This table covers 6 crystals that contain silver. Their effective electron mass, band gap and effective hole mass were obtained from calculations with AM05 in VASP. The geometries used here come from an earlier relaxation with PBE.

```json
[
  {"crystal": "GaAgSeS", "structure": "Pc", "electron mass (mₑ)": 0.081, "band gap (eV)": 0.42, "hole mass (mₑ)": 0.197},
  {"crystal": "GaAgSeS", "structure": "C2", "electron mass (mₑ)": 0.080, "band gap (eV)": 0.48, "hole mass (mₑ)": 0.219},
  {"crystal": "Li3AgB4C4", "structure": "P2/m", "electron mass (mₑ)": 0.279, "band gap (eV)": 0.48, "hole mass (mₑ)": 0.342},
  {"crystal": "BaZrAg2Te4", "structure": "Cmm2", "electron mass (mₑ)": 0.513, "band gap (eV)": 1.30, "hole mass (mₑ)": 0.568},
  {"crystal": "BaCuAgO2", "structure": "C2/c", "electron mass (mₑ)": 1.135, "band gap (eV)": 1.68, "hole mass (mₑ)": 0.877},
  {"crystal": "Cs2YAgF6", "structure": "Fm-3m", "electron mass (mₑ)": 0.563, "band gap (eV)": 3.34, "hole mass (mₑ)": 2.455}
]
```

The band gap ranges from 0.42 eV for GaAgSeS (Pc) to 3.34 eV for Cs2YAgF6. In most pairs of crystals, the one whose band gap is larger also has the larger effective hole mass.

The band gaps from AM05 are, as a rule, lower than measured band gaps. Whether all of these crystals can be prepared is not shown by such calculations, and several exist only in theory.